A table of band gaps for crystals of space group Pm

What follows is a table of 6 crystals of space group Pm together with their band gaps. The values are not measured but calculated, using WC as implemented in ABINIT. The geometries on which these values rest were obtained earlier by relaxation with r2SCAN. Of the quantities in the table, only the mean atomic mass is not a calculated result, being given by the formula of each crystal.

| crystal | mean atomic mass (u) | band gap (eV) |
|---|---|---|
| ZrTi2Pb3O9 | 63.50 | 2.1 |
| HfTi2Pb3O9 | 69.32 | 2.1 |
| AlGa2In3P6 | 58.06 | 1.0 |
| Al3GaSb2As2 | 68.00 | 0.6 |
| Al3GaSbAs2P | 56.66 | 0.6 |
| AlGa2BP2N2 | 33.40 | 0.0 |

HfTi2Pb3O9 and Al3GaSb2As2 have nearly the same mean atomic mass, 69.32 u and 68.00 u, but their band gaps differ clearly, at 2.1 eV and 0.6 eV. The mean atomic mass and the band gap tend to go together: where the mean atomic mass is higher, the band gap is mostly larger as well. A departure from this tendency is seen for Al3GaSb2As2 and AlGa2In3P6. Of the two, Al3GaSb2As2 has the higher mean atomic mass, 68.00 u compared with 58.06 u, whereas its band gap, 0.6 eV, is smaller than the 1.0 eV of AlGa2In3P6. Among the 3 crystals that contain phosphorus, the band gap is 0.5 eV on average, while the remaining crystals give a mean of 1.6 eV. Measured band gaps are usually larger than those calculated with WC.